### Calculated volume per atom, density and elastic constant C11 of crystals that contain scandium

The table lists the volume per atom, density and elastic constant C11 of 17 crystals that contain scandium, calculated with PET-OMat-S in UPET. The mean atomic mass is taken from the formula rather than from the calculations.

```
crystal        structure  volume per atom (Å³)  density (g/cm³)  mean atomic mass (u)  C11 (GPa)
ScTe           NiAs type                 25.98              5.5                 86.28         89
ScSi3         Cu3Au type                 15.53              3.5                 32.30         96
Sc2BiP              R-3m                 22.59              6.1                 82.47        101
ScPdSb      half-Heusler                 21.64              7.0                 91.05        152
Sc5As4Se            I4/m                 20.65              4.9                 60.34        175
Sc3GeSn            Pm-3m                 25.35              4.3                 65.24        178
ScTaFe4           P6_3mc                 13.58              9.2                 74.88        186
Li2ScTiRh4          R-3m                 14.18              7.6                 64.79        202
ScNi3         Cu3Au type                 12.68              7.2                 55.26        203
Sc3InN             Pm-3m                 17.89              4.9                 52.74        210
ScRu           CsCl type                 16.56              7.3                 73.01        214
Sr2ScVO6          P4/mmm                 12.84              4.7                 36.71        274
Ba2ScNbO6         P4/mmm                 14.52              5.8                 50.85        275
ScAl3Ga2N6          P3m1                 11.65              4.1                 29.12        315
YSc2In2N5           I4mm                 12.85              6.2                 47.85        320
Y2Sc4AlN7            R3m                 11.98              4.8                 34.48        352
ScAlO3               R3c                 10.04              4.0                 23.99        359
```

At 359 GPa, the elastic constant C11 of ScAlO3 is the highest in the table. The lowest is that of ScTe, at 89 GPa. A larger volume per atom is, as a rule, accompanied by a lower elastic constant C11. Sc3GeSn departs from this pattern relative to ScSi3. Its volume per atom is larger, 25.35 Å³ against 15.53 Å³, while its elastic constant C11 is higher, 178 GPa against 96 GPa. ScRu compared with ScTaFe4 gives a second exception. Its volume per atom is larger (16.56 Å³ against 13.58 Å³), and its elastic constant C11 is nevertheless higher (214 GPa against 186 GPa). At nearly equal volume per atom, 12.68 Å³ for ScNi3 and 12.85 Å³ for YSc2In2N5, the two crystals differ clearly in elastic constant C11, with 203 GPa and 320 GPa.

Whether each of these crystals can be made is not shown by such calculations. Some exist only on paper.